## A comparison of band gap, ionisation energy and surface energy across films with (010) faces

The following table gives calculated values of band gap, ionisation energy and surface energy for 9 films with (010) faces. All values were obtained with PBE in VASP.

| crystal | crystal structure | film | band gap (eV) | ionisation energy (eV) | surface energy (J/m²) |
|---|---|---|---|---|---|
| Sc4AlInN6(010) | Cmmm | 6.7 Å | 0.972 | 3.7 | 1.0 |
| Al4SbAs3(010) | Cm | 10.4 Å | 0.705 | 5.2 | 0.6 |
| AlIn2AsP2(010) | Imm2 | 12.4 Å | 1.215 | 5.2 | 0.6 |
| Al4GaSb4As(010) | Cm | 4.3 Å | 1.463 | 5.2 | 0.4 |
| AlGaIn2As4(010) | Cm | 4.2 Å | 1.665 | 5.3 | 0.4 |
| CaMgC4(010) | Cm | 7.4 Å | 2.758 | 6.0 | 0.4 |
| AlGaInBSb4(010) | Cm | 4.3 Å | 1.097 | 5.0 | 0.3 |
| Ge3TeSeS(010) | Cm | 6.0 Å | 0.661 | 5.0 | 0.3 |
| RbAuBr3(010) | C2/m | 7.5 Å | 1.236 | 6.5 | 0.1 |

A larger band gap is, for the most part, accompanied by a higher ionisation energy. AlGaIn2As4(010) departs from this trend. Its band gap is larger than that of RbAuBr3(010) (1.665 eV against 1.236 eV), yet its ionisation energy is lower (5.3 eV against 6.5 eV). Of the crystals listed, CaMgC4(010) has the largest band gap, at 2.758 eV, and Ge3TeSeS(010) the smallest band gap, at 0.661 eV.